For 7 crystals that contain platinum, we calculated maximum atomic spin moments with OFR2, using VASP. The results are given in the following table. Before these calculations, all structures were relaxed with PBEsol. Only the mean atomic mass is not a calculated quantity here. It is fixed by the formula.

```
crystal        structure  max. spin moment of an atom (μB)  mean atomic mass (u)
Mn2PdPt             Pmmm                              3.95                 102.8
Mn4Co3Pt          P4/mmm                              3.44                  74.0
CoNiPd2Pt2          P4mm                              2.07                 120.1
CoNiPt4           P4/nmm                              2.03                 149.7
Co2NiPt           P4/mmm                              1.82                  92.9
Cr3Pt2W3             R32                              1.21                 137.2
Al8CoNiPt2Ru4     I4/mmm                              0.85                  70.5
```

The largest maximum atomic spin moment in the table belongs to Mn2PdPt, at 3.95 μB, and the smallest to Al8CoNiPt2Ru4, at 0.85 μB. No clear connection between the maximum atomic spin moment and the mean atomic mass can be seen in these data. If the table is split into the 4 crystals that contain nickel and the remainder, the mean maximum atomic spin moment is 1.69 μB in the first group and 2.87 μB in the second.